# Calculated density and elastic constant C44 of crystals that contain hydrogen

We calculated the density and elastic constant C44 for 13 crystals that contain hydrogen and collected the results in the table below. The method was PET-MAD-S 1.6, and the program was UPET.

| crystal | structure | density (g/cm³) | C44 (GPa) |
|---|---|---|---|
| Li2HCl | R-3m | 1.58 | 18 |
| LiSrH3 | cubic perovskite | 2.95 | 52 |
| InH2F | P4/mmm | 3.75 | 9 |
| BaAlCuH6 | F-43m | 3.68 | 6 |
| Li2AgHF2 | P-3m1 | 4.42 | 7 |
| Ba2ZnH6 | I4/mmm | 4.71 | 38 |
| NaInH4 | R-3m | 3.51 | 29 |
| BaPH | R3m | 3.83 | 29 |
| GaIn2H9 | P-3m1 | 3.37 | 43 |
| MoH2 | fluorite | 7.67 | 125 |
| CuH2 | rutile | 5.15 | 17 |
| BaLiH3 | cubic perovskite | 3.85 | 48 |
| HfTiH4 | R-3m | 8.00 | 24 |

In this set of crystals, the density told us little about the elastic constant C44. We saw no clear pattern between them. Among the crystals, 4 contain lithium. Their mean density was 3.20 g/cm³, while the others had a mean density of 4.85 g/cm³. The highest density in the table belonged to HfTiH4, with 8.00 g/cm³, and the lowest to Li2HCl, with 1.58 g/cm³.